# Survey of Fermi velocity, density, density of states near the Fermi level and mean nearest-neighbour distance across crystals of space group I4/mmm

Listed below are 12 crystals of space group I4/mmm together with their Fermi velocity, density, density of states near the Fermi level and mean nearest-neighbour distance, each obtained from an OFR2 calculation in VASP 6.6.1.

```
crystal  mean Fermi velocity (×10⁵ m/s)  density (g/cm³)  DOS within 0.2 eV of the Fermi level (states/eV per atom)  mean nearest-neighbour distance (Å)
V2Ga                              2.698            7.038                                                      0.904                               2.5591
V2Al                              2.848            5.148                                                      0.878                               2.5558
HgO                               3.127           12.570                                                      0.393                               2.4266
V2Sn                              3.232            7.897                                                      0.662                               2.6323
TaAl3                             3.234            7.009                                                      0.160                               2.7050
V2In                              3.577            7.666                                                      0.675                               2.6164
NbNi3                             4.033            9.354                                                      0.415                               2.5416
TaNi3                             4.372           12.425                                                      0.375                               2.5397
LaN2                              4.615            6.577                                                      0.641                               1.7002
LaO2                              5.350            7.117                                                      0.398                               2.1268
Cu3Ge                             8.544            8.949                                                      0.256                               2.5817
Cu3Sn                             9.880            9.293                                                      0.234                               2.6850
```

The mean nearest-neighbour distance ranges from 1.7002 Å for LaN2 up to 2.7050 Å for TaAl3. Within this set, knowing the mean nearest-neighbour distance of a crystal says little about its density of states near the Fermi level. Although the mean nearest-neighbour distance of V2Ga (2.5591 Å) is close to that of TaNi3 (2.5397 Å), their densities of states near the Fermi level differ markedly: 0.904 states/eV per atom against 0.375 states/eV per atom.